Below are the effective electron mass, minimum direct gap and mean nearest-neighbour distance of 12 crystals that contain lead. The calculations used PBE as implemented in SIESTA.

| crystal | structure | electron mass (mₑ) | minimum direct gap (eV) | mean nearest-neighbour distance (Å) |
|---|---|---|---|---|
| Mg3Pb2SeS4 | Imm2 | 1.315 | 1.390 | 2.6246 |
| CaMoPb2O6 | Fm-3m | 0.707 | 1.615 | 2.1653 |
| Li2MgPbP2O8 | P-3 | 0.699 | 4.818 | 1.7565 |
| Ti2Pb3O7 | I4/mmm | 0.689 | 1.884 | 2.1563 |
| MgZn5Pb2Te8 | P3m1 | 0.682 | 1.293 | 2.7752 |
| BaZr2PbO6 | Cmmm | 0.604 | 3.370 | 2.2445 |
| SnPbBi2O6 | R-3 | 0.602 | 1.584 | 2.2274 |
| HgPb3SeS3 | Pm | 0.487 | 1.282 | 2.7736 |
| SrZrSnPbO6 | P4/mmm | 0.374 | 1.737 | 2.2434 |
| TiSnPb2O6 | I4/m | 0.374 | 2.025 | 2.1304 |
| ScTaPb2O6 | Pmm2 | 0.330 | 2.676 | 2.0749 |
| HgPbS2 | P-4m2 | 0.284 | 1.121 | 2.6666 |

MgZn5Pb2Te8 has the largest mean nearest-neighbour distance in the table, 2.7752 Å, and Li2MgPbP2O8 has the smallest mean nearest-neighbour distance, 1.7565 Å. Compared pair by pair, the crystal whose minimum direct gap is larger usually has the smaller mean nearest-neighbour distance. BaZr2PbO6 and CaMoPb2O6 run counter to this tendency. The minimum direct gap of BaZr2PbO6 (3.370 eV) exceeds that of CaMoPb2O6 (1.615 eV), whereas the mean nearest-neighbour distance of BaZr2PbO6 (2.2445 Å) is larger than that of CaMoPb2O6 (2.1653 Å). The same happens with MgZn5Pb2Te8 and HgPbS2: MgZn5Pb2Te8 has the larger minimum direct gap, 1.293 eV versus 1.121 eV, while its mean nearest-neighbour distance, 2.7752 Å, is larger than that of HgPbS2, 2.6666 Å.